In this exercise we look at 6 cobalt-doped crystals that contain nitrogen. Their change in volume per atom and gap between filled and empty levels were calculated with PBEsol, using the unnamed plane-wave code, and are listed in the table.

| crystal | crystal structure | defect | change in volume (%) | gap between filled and empty levels (eV) |
|---|---|---|---|---|
| CuBC4N4 | P-43m | Co-doped, cell of 40 atoms | -0.53 | 0.00 |
| GaN | wurtzite | Co-doped, cell of 36 atoms | -0.13 | 0.00 |
| AlN | zinc blende | Co-doped, cell of 54 atoms | 0.16 | 0.00 |
| SiN2 | Pa-3 | Co-doped, cell of 48 atoms | 0.29 | 0.19 |
| CuPN2 | I-42d | Co-doped, cell of 32 atoms | 1.30 | 0.03 |
| Si2N2O | Cmc2_1 | Co-doped, cell of 40 atoms | 1.47 | 0.26 |

A larger gap between filled and empty levels mostly goes with a larger change in volume per atom in this table. Against this tendency, Co-doped SiN2 has a larger gap between filled and empty levels than Co-doped CuPN2 (0.19 eV against 0.03 eV) and still a smaller change in volume per atom (0.29 % against 1.30 %).